Defect formation energy and outward shift of the neighbours for a set of nitrogen vacancies in crystals that contain nitrogen

For 11 nitrogen vacancies in crystals that contain nitrogen, the defect formation energy and outward shift of the neighbours given here were calculated with PET-MAD-S 1.6, using UPET 0.3.1.

```
crystal    crystal structure                                                     defect  defect formation energy (eV)  mean outward shift of neighbours (Å)
B5As2N3                  R3m                  N vacancy (site 3 of 3), cell of 39 atoms                         2.260                                -1.532
Ti2NbN3               I4/mmm        N vacancy (next to 4 Nb and 2 Ti), cell of 29 atoms                         1.204                                -0.053
Nb8CN7                 P-3m1                  N vacancy (site 2 of 3), cell of 31 atoms                         2.095                                -0.030
HfTaNb4N6               Amm2  N vacancy (next to 1 Hf, 3 Nb and 2 Ta), cell of 23 atoms                         2.168                                -0.020
ZrHf2NbN4               Cmmm  N vacancy (next to 4 Hf, 1 Nb and 1 Zr), cell of 31 atoms                         2.677                                -0.018
ZrHfTiN3                P3m1        N vacancy (next to 3 Hf and 3 Zr), cell of 23 atoms                         3.214                                 0.002
TaNbN                   P31m                  N vacancy (site 1 of 2), cell of 26 atoms                         3.464                                 0.006
ZrN                rock salt                                N vacancy, cell of 31 atoms                        -0.974                                 0.022
Ti4NbN5                 C2/m        N vacancy (next to 1 Nb and 5 Ti), cell of 29 atoms                         2.262                                 0.024
WMoN2                   Pmm2         N vacancy (next to 4 Mo and 2 W), cell of 31 atoms                         0.857                                 0.037
HfTi3N4                 Cmmm        N vacancy (next to 1 Hf and 5 Ti), cell of 31 atoms                         2.764                                 0.045
```

For the crystals listed, the defect formation energy and the outward shift of the neighbours appear to be unrelated in any clear way. The defect formation energy is highest for the N vacancy in TaNbN and lowest for the N vacancy in ZrN, with values of 3.464 eV and -0.974 eV. The 4 crystals that contain hafnium have a mean defect formation energy of 2.706 eV, and the others one of 1.595 eV. Although their defect formation energies are close (2.260 eV for the N vacancy in B5As2N3, 2.262 eV for the N vacancy in Ti4NbN5), the outward shifts of the neighbours of the N vacancy in B5As2N3 and the N vacancy in Ti4NbN5 differ clearly: -1.532 Å against 0.024 Å.

The energies listed are for neutral defects, where atoms are exchanged with the pure elements.